## Calculated maximum shift of a host atom and outward shift of the neighbours for aluminium vacancies in crystals that contain arsenic

Using VASP 6.6.1 with PBEsol, the maximum shift of a host atom and outward shift of the neighbours were calculated for 17 aluminium vacancies in crystals that contain arsenic. The table below shows what came out.

```json
[
  {"crystal": "AlInAs2", "crystal structure": "R3m", "defect": "Al vacancy (site 1 of 2), cell of 31 atoms", "max. shift of a host atom (Å)": 0.803, "mean outward shift of neighbours (Å)": -0.27},
  {"crystal": "Al3In3Sb4As2", "crystal structure": "P3m1", "defect": "Al vacancy (site 2 of 3), cell of 47 atoms", "max. shift of a host atom (Å)": 0.608, "mean outward shift of neighbours (Å)": -0.31},
  {"crystal": "Al5InAs6", "crystal structure": "Cm", "defect": "Al vacancy (site 3 of 5), cell of 35 atoms", "max. shift of a host atom (Å)": 0.600, "mean outward shift of neighbours (Å)": -0.24},
  {"crystal": "AlGa2SbAs2", "crystal structure": "Imm2", "defect": "Al vacancy, cell of 29 atoms", "max. shift of a host atom (Å)": 0.529, "mean outward shift of neighbours (Å)": -0.35},
  {"crystal": "Al2InSb2As", "crystal structure": "P3m1", "defect": "Al vacancy (next to 1 As and 3 Sb), cell of 23 atoms", "max. shift of a host atom (Å)": 0.449, "mean outward shift of neighbours (Å)": -0.31},
  {"crystal": "Al7Sb3As4", "crystal structure": "R3m", "defect": "Al vacancy (site 2 of 7), cell of 41 atoms", "max. shift of a host atom (Å)": 0.430, "mean outward shift of neighbours (Å)": -0.38},
  {"crystal": "AlGaSbAs", "crystal structure": "Pm", "defect": "Al vacancy (site 2 of 4), cell of 31 atoms", "max. shift of a host atom (Å)": 0.376, "mean outward shift of neighbours (Å)": -0.33},
  {"crystal": "Al2GaAs2P", "crystal structure": "P3m1", "defect": "Al vacancy (next to 1 As and 3 P), cell of 23 atoms", "max. shift of a host atom (Å)": 0.374, "mean outward shift of neighbours (Å)": -0.17},
  {"crystal": "Al3Ga4As7", "crystal structure": "C2", "defect": "Al vacancy (site 1 of 2), cell of 27 atoms", "max. shift of a host atom (Å)": 0.348, "mean outward shift of neighbours (Å)": -0.29},
  {"crystal": "AlGaInAs3", "crystal structure": "P3m1", "defect": "Al vacancy, cell of 23 atoms", "max. shift of a host atom (Å)": 0.329, "mean outward shift of neighbours (Å)": -0.22},
  {"crystal": "AlGa2As3", "crystal structure": "P3m1", "defect": "Al vacancy, +3% biaxial strain in the (0001) plane, cell of 23 atoms", "max. shift of a host atom (Å)": 0.309, "mean outward shift of neighbours (Å)": -0.13},
  {"crystal": "Al3Ga2As5", "crystal structure": "R3m", "defect": "Al vacancy (site 2 of 3), cell of 29 atoms", "max. shift of a host atom (Å)": 0.309, "mean outward shift of neighbours (Å)": -0.28},
  {"crystal": "AlInSbAs", "crystal structure": "P3m1", "defect": "Al vacancy (next to 4 As), cell of 35 atoms", "max. shift of a host atom (Å)": 0.303, "mean outward shift of neighbours (Å)": 0.01},
  {"crystal": "AlBAs2", "crystal structure": "I2_12_12_1", "defect": "Al vacancy (site 2 of 2), cell of 31 atoms", "max. shift of a host atom (Å)": 0.296, "mean outward shift of neighbours (Å)": -0.17},
  {"crystal": "Al2Ga2AsP3", "crystal structure": "R3m", "defect": "Al vacancy (next to 3 As and 1 P), cell of 31 atoms", "max. shift of a host atom (Å)": 0.253, "mean outward shift of neighbours (Å)": -0.22},
  {"crystal": "Al5SbAs4", "crystal structure": "I-4m2", "defect": "Al vacancy (site 2 of 3), cell of 29 atoms", "max. shift of a host atom (Å)": 0.222, "mean outward shift of neighbours (Å)": -0.18},
  {"crystal": "Al6AsP5", "crystal structure": "P3m1", "defect": "Al vacancy (site 1 of 6), cell of 47 atoms", "max. shift of a host atom (Å)": 0.101, "mean outward shift of neighbours (Å)": -0.02}
]
```

Among these crystals, the maximum shift of a host atom is largest for the Al vacancy in AlInAs2, where it reaches 0.803 Å. It is smallest for the Al vacancy in Al6AsP5, at 0.101 Å. There is a tendency in the table: where the maximum shift of a host atom is larger, the outward shift of the neighbours is usually smaller. It is a tendency, not a strict law, so some crystals may not follow it. The Al vacancy in AlInAs2 does not follow this pattern. Its maximum shift of a host atom of 0.803 Å is larger than the 0.430 Å of the Al vacancy in Al7Sb3As4, yet its outward shift of the neighbours, -0.27 Å, is larger than that of the Al vacancy in Al7Sb3As4 (-0.38 Å). If we pick out the 6 crystals that contain indium, their mean maximum shift of a host atom comes to 0.515 Å. The others have a mean maximum shift of a host atom of 0.322 Å.